For 12 crystals of space group Amm2, the Young's modulus, formation energy, longitudinal speed of sound and volume per atom given below were obtained from PBEsol calculations performed with VASP.

<table>
<tr><th>crystal</th><th>Young's modulus (GPa)</th><th>formation energy (eV/atom)</th><th>longitudinal speed of sound (km/s)</th><th>volume per atom (Å³)</th></tr>
<tr><td>Ta2NbN3</td><td>603.53</td><td>-1.37</td><td>7.29</td><td>10.65</td></tr>
<tr><td>TiCrH</td><td>193.67</td><td>-0.11</td><td>6.95</td><td>9.74</td></tr>
<tr><td>MgV2ZnO6</td><td>87.72</td><td>-2.32</td><td>6.95</td><td>13.88</td></tr>
<tr><td>Si5Ge3</td><td>141.77</td><td>0.01</td><td>6.76</td><td>20.96</td></tr>
<tr><td>BaSrZr2O6</td><td>216.16</td><td>-3.38</td><td>6.71</td><td>14.43</td></tr>
<tr><td>Al3InAs3P</td><td>94.59</td><td>-0.39</td><td>5.49</td><td>23.48</td></tr>
<tr><td>BaSn2PbO6</td><td>192.09</td><td>-1.93</td><td>5.42</td><td>13.97</td></tr>
<tr><td>CaZn2CdO4</td><td>51.23</td><td>-1.68</td><td>5.12</td><td>14.79</td></tr>
<tr><td>Zr2NiPt</td><td>130.75</td><td>-0.78</td><td>4.73</td><td>17.57</td></tr>
<tr><td>MgTaVO6</td><td>53.17</td><td>-2.59</td><td>4.62</td><td>15.65</td></tr>
<tr><td>Zn4Te3Se</td><td>64.16</td><td>-0.45</td><td>3.90</td><td>26.53</td></tr>
<tr><td>CsRbCu2O4</td><td>34.96</td><td>-1.05</td><td>3.55</td><td>20.51</td></tr>
</table>

Among the crystals considered, Ta2NbN3 has the highest Young's modulus (603.53 GPa) and CsRbCu2O4 the lowest (34.96 GPa). There is a tendency for the longitudinal speed of sound to increase along with the Young's modulus: crystals with a higher Young's modulus mostly have a higher longitudinal speed of sound. Not all crystals follow this pattern. The Young's modulus is higher for BaSn2PbO6 (192.09 GPa) than for MgV2ZnO6 (87.72 GPa), whereas the longitudinal speed of sound of BaSn2PbO6 (5.42 km/s) is lower than that of MgV2ZnO6 (6.95 km/s). A further exception is found for Zn4Te3Se and CaZn2CdO4. Although Zn4Te3Se has the higher Young's modulus (64.16 GPa against 51.23 GPa), its longitudinal speed of sound is lower than that of CaZn2CdO4 (3.90 km/s against 5.12 km/s). A similar Young's modulus does not imply a similar longitudinal speed of sound, as TiCrH (193.67 GPa, 6.95 km/s) and BaSn2PbO6 (192.09 GPa, 5.42 km/s) show. Calculations of this kind do not establish whether all of these crystals can be made, and some of them exist only on paper.